Crystals of two elements: band gap, effective electron mass and effective hole mass

The table below lists band gap, effective electron mass and effective hole mass for 8 crystals of two elements. These are calculated values, obtained with mBJ using VASP. The atomic positions and cell shapes were taken from a prior HSE06 relaxation. Keep in mind that the average atomic mass is simply worked out from the formula and involves no calculation of the crystal.

| crystal | structure | band gap (eV) | electron mass (mₑ) | hole mass (mₑ) | mean atomic mass (u) |
|---|---|---|---|---|---|
| GeO2 | P4_12_12 | 6.34 | 0.61 | 3.62 | 34.88 |
| GeS2 | P4_12_12 | 2.77 | 0.82 | 1.15 | 45.58 |
| GeSe2 | P4_12_12 | 1.78 | 0.68 | 0.86 | 76.86 |
| GeTe2 | P4_12_12 | 0.86 | 0.71 | 0.62 | 109.28 |
| SiC | P3m1 | 2.71 | 0.39 | 0.57 | 20.05 |
| CdSe | wurtzite | 1.96 | 0.17 | 0.42 | 95.69 |
| PbSe | rock salt | 0.95 | 0.19 | 0.16 | 143.09 |
| PbTe | rock salt | 1.18 | 0.17 | 0.13 | 167.40 |

- In GeO2 0.61 mₑ, GeS2 0.82 mₑ, GeSe2 0.68 mₑ, GeTe2 0.71 mₑ, where only one element moves down its group, the effective electron mass goes up at some steps and down at others.
- If you compare effective hole masses and effective electron masses, the crystals with the larger effective hole masses mostly also have the larger effective electron masses.
- An example that does not fit is GeO2 against GeTe2: 3.62 mₑ against 0.62 mₑ in effective hole mass, but 0.61 mₑ against 0.71 mₑ in effective electron mass, so the effective electron mass of GeO2 is smaller.
- The mean effective electron mass is 0.70 mₑ for the 4 crystals that contain germanium and 0.23 mₑ for all the others.